Calculated surface energy and work function of films with (10-10) faces that contain antimony

This table gives calculated values of surface energy and work function for 9 films with (10-10) faces that contain antimony. The calculations were done with PBEsol in VASP.

| crystal | crystal structure | film | surface energy (J/m²) | work function (eV) |
|---|---|---|---|---|
| SbTe(10-10) | P-3m1 | 8.7 Å | 0.5 | 3.993 |
| Na2Li4InSb(10-10) | R-3m | 6.9 Å | 0.6 | 3.136 |
| NiSb(10-10) | NiAs type | 6.8 Å | 1.1 | 4.686 |
| Cr3NiSb4(10-10) | P-3m1 | 3.4 Å | 1.0 | 4.606 |
| NaSnSb(10-10) | P6_3mc | 14.9 Å | 0.6 | 4.217 |
| FeSb(10-10) | NiAs type | 10.3 Å | 1.4 | 4.628 |
| TiCrSb2(10-10) | P-3m1 | 7.0 Å | 1.3 | 4.748 |
| CaHgSb(10-10) | P-62m | 13.8 Å | 0.4 | 3.314 |
| Hf3Sb2S3(10-10) | P-62m | 18.7 Å | 1.3 | 4.408 |

Of the crystals in the table, FeSb(10-10) has the highest surface energy, at 1.4 J/m², and CaHgSb(10-10) has the lowest, at 0.4 J/m². In most cases, a crystal whose surface energy is higher also has a larger work function. Compare Na2Li4InSb(10-10) with SbTe(10-10). Although Na2Li4InSb(10-10) has the higher surface energy of the two (0.6 J/m² and 0.5 J/m²), its work function of 3.136 eV is smaller than the 3.993 eV of SbTe(10-10).